### Calculated Young's modulus, mean nearest-neighbour distance, Poisson's ratio and bulk modulus of crystals that contain titanium

For 6 crystals that contain titanium, the table lists the Young's modulus, mean nearest-neighbour distance, Poisson's ratio and bulk modulus as computed with SCAN. I ran all calculations in VASP.

| crystal | structure | Young's modulus (GPa) | mean nearest-neighbour distance (Å) | Poisson's ratio | bulk modulus (GPa) |
|---|---|---|---|---|---|
| BaTiS3 | R3m | 88.70 | 2.515 | 0.2866 | 69 |
| Ba2TiPbO6 | Fm-3m | 232.43 | 2.185 | 0.2526 | 157 |
| MgTiO3 | cubic perovskite | 257.72 | 2.063 | 0.2900 | 205 |
| PbTiO3 | cubic perovskite | 285.24 | 2.129 | 0.2698 | 206 |
| TiO2 | P4_2/mnm | 282.88 | 1.950 | 0.3007 | 237 |
| TiSiO4 | Cmmm | 380.56 | 1.819 | 0.2636 | 268 |

I find the highest Young's modulus for TiSiO4 and the lowest for BaTiS3, at 380.56 GPa and 88.70 GPa respectively. As a rule, though not without exceptions, the crystals with a higher bulk modulus are also those whose Young's modulus is higher. An exception: TiO2 has a higher bulk modulus than PbTiO3 (237 GPa against 206 GPa), yet its Young's modulus of 282.88 GPa is lower than the 285.24 GPa of PbTiO3.